The table below lists the formation energy, mean nearest-neighbour distance, band gap and density of states near the Fermi level of 10 crystals that contain scandium, all calculated with PBE in VASP 6.6.1.

```
crystal	structure	formation energy (eV/atom)	mean nearest-neighbour distance (Å)	band gap (eV)	DOS within 0.2 eV of the Fermi level (states/eV per atom)
Sc2TiAlO6	P4/mmm	-2.78	1.98	0.000	0.337
ScHf4N5	I4/m	-1.83	2.26	0.000	0.268
Sc2AlGaP4	P4/mmm	-0.75	2.59	0.000	0.270
LiSc2Pt	Heusler	-0.73	2.86	0.000	0.751
ScAlAs2	I4_1/amd	-0.69	2.62	0.000	0.193
YSc2Al2Sb5	R3m	-0.48	2.91	0.000	0.411
Sc3CoBC3	Cm	-0.48	1.88	0.000	0.459
Sc2GaBi3	P-6m2	-0.31	3.00	0.000	0.677
ScCdAg2	Heusler	-0.25	2.94	0.000	0.680
ScAlBi2	R-3m	-0.12	2.98	0.000	0.556
```

Of all the entries, Sc3CoBC3 has the smallest mean nearest-neighbour distance (1.88 Å), while Sc2GaBi3 has the largest (3.00 Å). On the whole, formation energy and mean nearest-neighbour distance rise together here. Where the formation energy is higher, the mean nearest-neighbour distance is usually larger as well. Sc3CoBC3 and Sc2AlGaP4 go against the trend. The formation energy is higher for Sc3CoBC3 (−0.48 eV/atom versus −0.75 eV/atom), but the mean nearest-neighbour distance of Sc3CoBC3 (1.88 Å) is smaller than that of Sc2AlGaP4 (2.59 Å).